Covered here: 8 crystals that contain silicon, each with its longitudinal speed of sound, transverse speed of sound, Young's modulus and Poisson's ratio as calculated by MACE-MPA-0 in MACE.

```
crystal       structure  longitudinal speed of sound (km/s)  transverse speed of sound (km/s)  Young's modulus (GPa)  Poisson's ratio
Na2MgSi2O6          R-3                               6.056                             3.466                     81           0.2566
Si2SnS3O3            P1                               4.346                             2.468                     47           0.2620
SiGe8Sn3           P31m                               4.494                             2.464                     80           0.2849
Li2ZnSiSe2S2         C2                               4.503                             2.446                     50           0.2908
MnCoOsSi          F-43m                               5.572                             2.956                    257           0.3042
Ni7PdSi8             Cm                               6.412                             3.374                    185           0.3085
VCoNiRuSi8           Cm                               6.611                             3.097                    127           0.3594
Ni3Pt5Si8Ge8     I4/mmm                               4.635                             1.923                     84           0.3960
```

Values of Young's modulus range from 47 GPa for Si2SnS3O3 up to 257 GPa for MnCoOsSi. In general, a higher Young's modulus goes with a higher longitudinal speed of sound in this table. Consider MnCoOsSi and VCoNiRuSi8. Although the Young's modulus of MnCoOsSi is higher (257 GPa against 127 GPa), its longitudinal speed of sound is lower: 5.572 km/s against 6.611 km/s. Similar Young's modulus need not mean similar longitudinal speed of sound: Na2MgSi2O6 (81 GPa, 6.056 km/s) and SiGe8Sn3 (80 GPa, 4.494 km/s) show this.